### Computed ionisation energy, minimum direct gap and electron affinity of single layers

The table lists ionisation energy, minimum direct gap and electron affinity for 7 single layers. All values were calculated with PBE in GPAW.

| crystal | ionisation energy (eV) | minimum direct gap (eV) | electron affinity (eV) |
|---|---|---|---|
| PtO2 | 6.956 | 2.143 | 5.295 |
| GaSbTe3 | 4.813 | 0.526 | 4.647 |
| CdSnCl4 | 6.828 | 3.407 | 3.784 |
| Ca2ZnCl6 | 7.875 | 4.430 | 3.622 |
| AgPb4ClO4 | 5.679 | 2.914 | 2.814 |
| CaBr2 | 7.610 | 5.268 | 2.587 |
| ZnH2O2 | 3.989 | 2.350 | 1.640 |

The ionisation energy and the minimum direct gap tend to rise together in this table. One exception is PtO2. Its ionisation energy of 6.956 eV exceeds the 5.679 eV of AgPb4ClO4. Its minimum direct gap, 2.143 eV, is nevertheless smaller than the 2.914 eV of AgPb4ClO4.